The elastic constant C44, elastic constant C11 and Young's modulus of crystals of space group P-62m, as calculated

The following table holds calculated values of the elastic constant C44, elastic constant C11 and Young's modulus for 19 crystals of space group P-62m. The calculations were done with SevenNet-l3i5 in SevenNet.

```
crystal,C44 (GPa),C11 (GPa),Young's modulus (GPa)
Zr6NiGe2,46,179,99.80
Mg4AsCl5,17,49,33.07
Zr3Al3PdIr2,32,219,73.52
Ta4Ru2C3N3,55,294,226.20
PdPtGe,21,199,61.93
Ta3Co3SiGe2,92,268,183.22
Mg4AsI5,14,29,18.60
Zr3Cu3PdSi2,77,169,130.35
Ru2P,54,307,83.04
PdIrGe,36,234,92.55
YGaSi,28,74,27.03
Sc3TiO6,29,133,94.63
CoPdGe,52,205,102.80
ZrCuP,64,167,121.26
ZrNiP,75,217,129.20
Zr3CuPd3Si2,59,193,118.13
YGaTl,12,83,32.84
ZrHfMn2Si2,83,190,137.89
Mg4AsBr5,17,38,24.17
```

Where the Young's modulus is higher, the elastic constant C44 is mostly higher too. Against this tendency, Ta4Ru2C3N3 has a higher Young's modulus than Zr3Cu3PdSi2 (226.20 GPa against 130.35 GPa) and still a lower elastic constant C44 (55 GPa against 77 GPa). A mean Young's modulus of 25.28 GPa is found for the 3 crystals that contain magnesium, compared with 107.15 GPa for the rest. When one element is exchanged for heavier members of the same group, as in Mg4AsCl5 33.07 GPa, Mg4AsBr5 24.17 GPa, Mg4AsI5 18.60 GPa, the Young's modulus falls at each step.

It cannot be concluded from these calculations that all of the crystals can be made. Some of them have so far existed only on paper.